Overview of densities of states near the Fermi level in crystals of three elements

Unnamed-code calculations at the r2SCAN+D3(BJ)-ATM level provide the densities of states near the Fermi level listed here for 10 crystals of three elements. Before these calculations, all structures were relaxed with PBEsol. Mean atomic masses in the table follow from the formulas and are not results of the calculations.

```
crystal,structure,mean atomic mass (u),DOS within 0.2 eV of the Fermi level (states/eV per atom)
GdPt2Si2,I4/mmm,121,0.553
LaPt2Si2,I4/mmm,117,0.551
BaTaS3,P6_3/mmc,83,0.251
TaGaN2,P3m1,70,0.409
BaNbS3,P6_3/mmc,65,0.277
Nb3CN,R3m,61,0.496
TaSiN2,P3m1,59,0.664
TaAlN2,P3m1,59,0.481
BaVS3,P6_3/mmc,57,0.572
TiWO4,Imm2,49,0.283
```

With 0.664 states/eV per atom, TaSiN2 has the highest density of states near the Fermi level listed, while BaTaS3 has the lowest at 0.251 states/eV per atom. No clear relation between mean atomic mass and density of states near the Fermi level can be seen in this table. The series BaVS3 0.572 states/eV per atom, BaNbS3 0.277 states/eV per atom, BaTaS3 0.251 states/eV per atom changes one element down a group, and each step lowers the density of states near the Fermi level.